# Calculated lattice parameter a and effective hole mass of crystals of space group P4_12_12 that contain oxygen

Each row of the table belongs to one of 9 crystals of space group P4_12_12 that contain oxygen and gives lattice parameter a and effective hole mass, calculated with PBEsol in VASP 6.6.1.

```
crystal   a (Å)  hole mass (mₑ)
LiInO2   5.7052            1.17
LiScO2   5.5752            4.79
NaAlO2   5.3420            2.42
LiGaO2   5.3006            1.68
LiAlO2   5.1732            2.51
SiO2     5.0463            1.79
GeO2     4.9806            2.72
TeO2     4.8209            1.72
CO2      4.0287            1.40
```

The effective hole mass is largest for LiScO2 (4.79 mₑ) and smallest for LiInO2 (1.17 mₑ). Comparing the effective hole mass with the lattice parameter a row by row gives no clear pattern. Replacing one element by the next heavier member of its group, as in CO2 1.40 mₑ, SiO2 1.79 mₑ, GeO2 2.72 mₑ, raises the effective hole mass at every step.